# Crystals that contain titanium: density, mean nearest-neighbour distance and formation energy

10 crystals that contain titanium, each with its density, mean nearest-neighbour distance and formation energy. The numbers come from my PET-OMat-S calculations in UPET.

```
crystal           density (g/cm³)  mean nearest-neighbour distance (Å)  formation energy (eV/atom)
HfTi3WC5 (R3m)              8.781                               2.1905                       -0.72
Ti5C2N3 (P-6m2)             4.971                               2.1659                       -0.95
TiNbCrN3 (P-3m1)            6.638                               2.1059                       -1.06
Ti3Nb2Cu5 (P3m1)            7.141                               2.6587                        0.14
TiVWC (P6_3mc)              9.181                               2.2938                       -0.18
Ti3CoSi3Ge (Pm)             5.147                               2.4631                       -0.51
Ti3Ag (I4/mmm)              6.096                               2.8239                        0.07
TiIrSi2 (P2_1/m)            8.535                               2.4426                       -0.61
Ti3Pt (Pm-3n)               8.783                               2.5947                       -0.66
TiTaSi2 (Pmmm)              7.732                               2.6000                       -0.38
```

The formation energy is highest for Ti3Nb2Cu5, with 0.14 eV/atom, and lowest for TiNbCrN3, with -1.06 eV/atom. The mean nearest-neighbour distance and the formation energy tend to rise together in this table. Compare Ti3Pt and TiVWC. The mean nearest-neighbour distance of Ti3Pt is larger (2.5947 Å against 2.2938 Å), but its formation energy, -0.66 eV/atom, is lower than that of TiVWC, -0.18 eV/atom.